# Computed density of states near the Fermi level, density and mean nearest-neighbour distance for crystals of four elements

For 9 crystals of four elements, the table gives the density of states near the Fermi level, density and mean nearest-neighbour distance as obtained from PBEsol calculations carried out with Quantum ESPRESSO.

| crystal | DOS within 0.2 eV of the Fermi level (states/eV per atom) | density (g/cm³) | mean nearest-neighbour distance (Å) |
|---|---|---|---|
| BaAlCuH6 (F-43m) | 0.08 | 3.79 | 1.932 |
| AlSb3As3P (Pm) | 0.20 | 5.84 | 2.618 |
| La6ZnAlC2 (P4/mmm) | 1.05 | 5.86 | 2.773 |
| VMoSi3Ge (Amm2) | 0.36 | 6.31 | 2.585 |
| TiNbWSi6 (P2) | 0.36 | 6.60 | 2.528 |
| La2ZrNiO6 (P4/mmm) | 0.18 | 6.84 | 2.097 |
| Al5NiCuPt2 (P3m1) | 0.50 | 7.41 | 2.459 |
| KLaTa2O6 (P4/mmm) | 0.27 | 8.17 | 2.161 |
| Al3NiPtRh (P3m1) | 0.51 | 9.21 | 2.529 |

Of the crystals listed, La6ZnAlC2 has the highest density of states near the Fermi level, 1.05 states/eV per atom, and BaAlCuH6 the lowest, 0.08 states/eV per atom. Crystals with a larger mean nearest-neighbour distance tend to have a higher density of states near the Fermi level as well, although the trend is not without exceptions. AlSb3As3P and Al5NiCuPt2 show that the rule can fail. The mean nearest-neighbour distance is larger for AlSb3As3P (2.618 Å) than for Al5NiCuPt2 (2.459 Å), whereas the density of states near the Fermi level is lower for AlSb3As3P (0.20 states/eV per atom) than for Al5NiCuPt2 (0.50 states/eV per atom).